The values below are in-plane Young's modulus, mean nearest-neighbour distance and ionisation energy of 8 single layers, computed with r2SCAN as implemented in VASP.

```
crystal,in-plane Young's modulus (N/m),mean nearest-neighbour distance (Å),ionisation energy (eV)
Bi,27,3.02,4.4
BiSbI6,13,3.05,6.5
FeCl3,28,2.38,7.9
CoBr2,37,2.59,6.7
MoSe2,110,2.53,5.6
SnO2,135,2.10,8.7
CoCl2,40,2.43,6.9
PdTe2,39,2.61,5.3
```

The in-plane Young's modulus ranges from 13 N/m for BiSbI6 to 135 N/m for SnO2. Crystals with a larger mean nearest-neighbour distance mostly have a lower in-plane Young's modulus, though not without exception. MoSe2 has a larger mean nearest-neighbour distance than FeCl3 (2.53 Å against 2.38 Å), yet its in-plane Young's modulus is higher: 110 N/m against 28 N/m.